Computed mean nearest-neighbour distance and density of states near the Fermi level for crystals that contain niobium

The table below lists the mean nearest-neighbour distance and density of states near the Fermi level of 16 crystals that contain niobium. I calculated all values with WC in Quantum ESPRESSO.

| crystal | mean nearest-neighbour distance (Å) | DOS within 0.2 eV of the Fermi level (states/eV per atom) |
|---|---|---|
| NbN (WC type) | 2.2207 | 0.125 |
| SrNbO3 (cubic perovskite) | 2.1792 | 0.236 |
| NbB2 (P6/mmm) | 2.0014 | 0.336 |
| TaNb3C4 (Pm-3m) | 2.2292 | 0.358 |
| TaNbMo2C2 (P3m1) | 2.1319 | 0.358 |
| ZrNbCN (P4/mmm) | 2.2422 | 0.359 |
| ZrNbN2 (P-6m2) | 2.2199 | 0.379 |
| NbWC2 (P-6m2) | 2.2039 | 0.436 |
| HfNbMo2C2 (P3m1) | 2.1512 | 0.447 |
| NbCrN2 (Pmm2) | 2.1020 | 0.457 |
| NbTe (NiAs type) | 2.7711 | 0.517 |
| TiNbAl2Ru4 (P4/mmm) | 2.6304 | 0.624 |
| NbRh (P4/mmm) | 2.7756 | 0.816 |
| NbAg (P4/mmm) | 2.7603 | 0.988 |
| NbRu (P4/mmm) | 2.7313 | 1.180 |
| ZrNb2 (cubic Laves) | 2.9086 | 1.786 |

- Crystals with a higher density of states near the Fermi level mostly have a larger mean nearest-neighbour distance as well.
- One counterexample is NbCrN2 compared with NbN. Its density of states near the Fermi level is higher (0.457 states/eV per atom versus 0.125 states/eV per atom), while its mean nearest-neighbour distance is smaller (2.1020 Å versus 2.2207 Å).
- Among these crystals, the mean nearest-neighbour distance of ZrNb2 is largest, at 2.9086 Å, while that of NbB2 is smallest, at 2.0014 Å.